Calculated layer spacing and mean nearest-neighbour distance of sheets that contain selenium

For each of 6 sheets that contain selenium, the table gives layer spacing and mean nearest-neighbour distance. The values come from calculations with PBEsol+D3(BJ), carried out in GPAW 26.7.0.

| crystal | form | layer spacing (Å) | mean nearest-neighbour distance (Å) |
|---|---|---|---|
| BiSbTeSe2 | parallel, Se over Te | 9.3931 | 2.8677 |
| In2SeS | turned 180°, S over Se | 8.7416 | 2.5606 |
| Ga2TeSe | parallel, Se over a hollow | 7.9101 | 2.4883 |
| Al2SeS | 2 layers | 7.8648 | 2.3699 |
| GaSe | turned 180°, Se over a hollow | 7.6992 | 2.4413 |
| Ga2SeS | 2 layers | 7.5400 | 2.3939 |

Crystals with a larger mean nearest-neighbour distance tend to have a larger layer spacing. An exception is GaSe: its mean nearest-neighbour distance is larger than that of Al2SeS (2.4413 Å against 2.3699 Å), but its layer spacing is smaller (7.6992 Å against 7.8648 Å). Of all entries, BiSbTeSe2 has the largest layer spacing, 9.3931 Å, and Ga2SeS the smallest layer spacing, 7.5400 Å.